This table covers 12 crystals of four elements. The columns give maximum zone-centre phonon frequency without LO shift, formation energy and minimum optical phonon frequency, calculated with SevenNet-0 in SevenNet. No calculation is needed for the mean atomic mass. The formula gives it.

| crystal | mean atomic mass (u) | max. phonon at Γ, no LO shift (cm⁻¹) | formation energy (eV/atom) | min. optical phonon at Γ (cm⁻¹) |
|---|---|---|---|---|
| TaNbW2Mo2 (Amm2) | 139 | 197.8 | -0.18 | 65 |
| ZnIn4SiN6 (Cm) | 53 | 727.1 | -0.19 | 93 |
| AlInSbP (R3m) | 74 | 401.4 | -0.24 | 63 |
| Ti2Ta2Co5Ni (P4/mmm) | 81 | 217.9 | -0.26 | 50 |
| MgZnNF (P3m1) | 31 | 650.8 | -1.08 | -63 |
| ZrHfCO (P4/mmm) | 74 | 488.3 | -1.68 | 114 |
| TiSnPb2O6 (I4/m) | 68 | 733.4 | -1.88 | -67 |
| Rb2SnPbF6 (P4/mmm) | 61 | 347.4 | -2.45 | -162 |
| SrAl2SnO6 (R32) | 36 | 753.8 | -2.46 | -214 |
| Mg2ZrHfO6 (P4/mmm) | 41 | 841.6 | -2.54 | -242 |
| Hf2GeSnO8 (Cm) | 56 | 870.6 | -2.55 | -41 |
| CaMgTi2O6 (Imm2) | 26 | 770.2 | -3.01 | -160 |

A higher formation energy mostly goes with a higher minimum optical phonon frequency. AlInSbP does not follow this. Its formation energy is higher than that of ZrHfCO, -0.24 eV/atom against -1.68 eV/atom. Yet its minimum optical phonon frequency is lower: 63 cm⁻¹ against 114 cm⁻¹. Split the table by whether the crystals contain magnesium. The 3 that do have a mean minimum optical phonon frequency of -155 cm⁻¹. The others have a mean of -11 cm⁻¹. Phonon frequencies follow. By convention, imaginary frequencies appear with a negative sign. A structure with an imaginary frequency is not stable in this form.